Computed values: volume per atom, formation energy and lattice parameter c of crystals of space group P-31m that contain nitrogen

This table holds calculated volume per atom, formation energy and lattice parameter c for 7 crystals of space group P-31m that contain nitrogen. The method was SevenNet-0, run in SevenNet 0.13.0.

| crystal | volume per atom (Å³) | formation energy (eV/atom) | c (Å) |
|---|---|---|---|
| Fe2N | 9.386 | -0.135 | 4.33 |
| V2N | 10.532 | -1.001 | 4.55 |
| V6CN2 | 10.713 | -0.847 | 4.57 |
| Nb6C5N | 11.353 | -0.537 | 5.38 |
| Ta6CN2 | 13.744 | -0.807 | 4.98 |
| Nb2N | 13.778 | -0.869 | 5.00 |
| Nb6CN2 | 14.024 | -0.709 | 5.03 |

Where the lattice parameter c is larger, the volume per atom is mostly larger too. Nb6C5N is an exception. Its lattice parameter c is larger than that of Nb2N, 5.38 Å against 5.00 Å. Yet its volume per atom is smaller, 11.353 Å³ against 13.778 Å³.